This table holds the volume per atom and density of 9 crystals of four elements. All values were computed in CP2K at the LDA level.

```
crystal,structure,volume per atom (Å³),density (g/cm³)
Al5GaP4N2,Cm,16.21,3.043
AlGaAsP,R3m,21.04,3.998
ZrCdCu2Te4,Aem2,28.89,6.043
ZrMn2SnO6,R3,11.40,6.054
Cd5HgTe3Se3,Cm,30.57,6.257
MoSnTe2S2,P-6m2,22.53,6.560
Cu2HgSiTe4,Aem2,27.09,6.637
AlBiSb2Te5,P3m1,29.92,6.891
YScIn2N4,Cm,12.41,7.019
```

The volumes per atom do not follow the densities in any clear way in these data. Density in g/cm³ = 1.6605 × (mean atomic mass in u) / (volume per atom in Å³).

Of the crystals in the table, Cd5HgTe3Se3 has the largest volume per atom, 30.57 Å³, and ZrMn2SnO6 the smallest, 11.40 Å³. AlBiSb2Te5 and YScIn2N4 have nearly the same density, 6.891 g/cm³ and 7.019 g/cm³, yet their volumes per atom clearly differ: 29.92 Å³ and 12.41 Å³. Split by whether they contain tellurium, the crystals give mean volumes per atom of 27.80 Å³ (the 5 that do) and 15.27 Å³ (the rest).